## Computed volume per atom and density of crystals that contain silicon

For 15 crystals that contain silicon we compute the volume per atom and density with PBE in VASP. The table gives the values. We compute the mean atomic mass from the formula rather than from the simulations.

```
crystal   structure  mean atomic mass (u)  volume per atom (Å³)  density (g/cm³)
SiBr         P6/mmm                  54.0                  30.5             2.94
SiSb2      P4_2/nmc                  90.5                  28.0             5.37
Si4Se3         I4mm                  49.9                  27.1             3.05
Si2As3        P-3m1                  56.2                  24.9             3.74
Si4Ge          R-3m                  37.0                  21.1             2.92
Mg2Si3N      P4/mmm                  24.5                  19.9             2.04
Si3P2         P-3m1                  29.2                  16.0             3.04
Si7B             P4                  25.9                  15.0             2.87
Mo5Si3       I4/mcm                  70.5                  14.4             8.11
VSi2         P4/nmm                  35.7                  13.9             4.27
Mg2Si3N3       P3m1                  21.9                  13.1             2.78
CaSi3N2      P6/mmm                  25.4                  12.6             3.35
NiSi           Pmma                  43.4                  11.5             6.26
SiC       CsCl type                  20.0                   9.2             3.60
SiB2         P6/mmm                  16.6                   9.1             3.03
```

The mean atomic mass and the volume per atom tend to move together: where the mean atomic mass is higher, the volume per atom is usually larger too. A case that does not fit is the comparison of NiSi (mean atomic mass 43.4 u, volume per atom 11.5 Å³) with Mg2Si3N (mean atomic mass 24.5 u, volume per atom 19.9 Å³), where the higher mean atomic mass is accompanied by a smaller volume per atom. SiBr has the largest volume per atom in the table (30.5 Å³), and SiB2 has the smallest volume per atom (9.1 Å³).